The density, Fermi velocity, mean nearest-neighbour distance and maximum atomic spin moment given below for 10 crystals of two elements were obtained from r2SCAN calculations performed with the unnamed code.

| crystal | structure | density (g/cm³) | mean Fermi velocity (×10⁵ m/s) | mean nearest-neighbour distance (Å) | max. spin moment of an atom (μB) |
|---|---|---|---|---|---|
| NiCl | rock salt | 5.161 | 3.03 | 2.47 | 0.93 |
| VPt3 | Cu3Au type | 17.835 | 3.15 | 2.76 | 1.67 |
| CaEu | WC type | 3.634 | 3.23 | 3.93 | 7.43 |
| CoPd | C2/m | 10.454 | 3.40 | 2.52 | 2.19 |
| Ni3Pd | Fm-3m | 9.904 | 3.61 | 2.49 | 0.81 |
| FePt | CsCl type | 14.678 | 3.62 | 2.64 | 3.31 |
| CoPt | WC type | 15.780 | 4.17 | 2.63 | 2.15 |
| TiCo | CsCl type | 6.654 | 4.19 | 2.59 | 1.39 |
| GdAg | CsCl type | 9.056 | 4.25 | 3.16 | 7.27 |
| CoGe | CsCl type | 8.990 | 8.03 | 2.51 | 1.00 |

The values of maximum atomic spin moment span the interval between 0.81 μB, for Ni3Pd, and 7.43 μB, for CaEu. As a rule, though not in every case, the mean nearest-neighbour distance is larger for crystals whose maximum atomic spin moment is larger. A comparison of CoPd and VPt3 runs against this tendency. CoPd has the larger maximum atomic spin moment of the two (2.19 μB against 1.67 μB), while its mean nearest-neighbour distance (2.52 Å) is smaller than that of VPt3 (2.76 Å).